### Computed defect formation energy and maximum gap near the Fermi level of point defects in crystals that contain tungsten

Here are defect formation energy and maximum gap near the Fermi level for 9 point defects in crystals that contain tungsten. The calculations used rev-vdW-DF2 and were carried out in VASP 6.6.1.

| crystal | crystal structure | defect | defect formation energy (eV) | max. gap near the Fermi level (eV) |
|---|---|---|---|---|
| WMoSe3S | P3m1 | Mo-on-W antisite, cell of 24 atoms | -0.4 | 0.782 |
| WMo3S8 | Pmm2 | W-on-Mo antisite (site 2 of 3), cell of 24 atoms | 0.2 | 0.845 |
| WMoTe2Se2 | P3m1 | W-on-Mo antisite, cell of 24 atoms | 0.5 | 0.537 |
| W2SeS3 | P3m1 | H interstitial, cell of 25 atoms | 1.7 | 0.456 |
| W3MoTe3Se5 | P3m1 | Te vacancy (site 1 of 3), cell of 35 atoms | 1.9 | 0.456 |
| WMoTeSe3 | P3m1 | Te vacancy, cell of 23 atoms | 2.0 | 0.514 |
| W3MoTe8 | P-6m2 | Te vacancy (site 3 of 4), cell of 35 atoms | 2.8 | 0.455 |
| WMo3Te8 | Pmm2 | Te vacancy (site 2 of 4), cell of 23 atoms | 2.9 | 0.295 |
| WMoSe4 | P-6m2 | W-on-Se antisite (next to 3 W), cell of 24 atoms | 5.7 | 0.450 |

The maximum gap near the Fermi level ranges from 0.295 eV for the Te vacancy in WMo3Te8 to 0.845 eV for the W-on-Mo antisite in WMo3S8. Crystals with a higher defect formation energy mostly have a smaller maximum gap near the Fermi level. Compare the Te vacancy in WMoTeSe3 with the H interstitial in W2SeS3. The defect formation energy of the Te vacancy in WMoTeSe3, 2.0 eV, is higher than the 1.7 eV of the H interstitial in W2SeS3. The maximum gap near the Fermi level of the Te vacancy in WMoTeSe3, 0.514 eV, is larger than the 0.456 eV of the H interstitial in W2SeS3. This goes against the tendency. The mean maximum gap near the Fermi level is 0.694 eV for the 3 crystals that contain sulfur. For the remaining crystals it is 0.451 eV.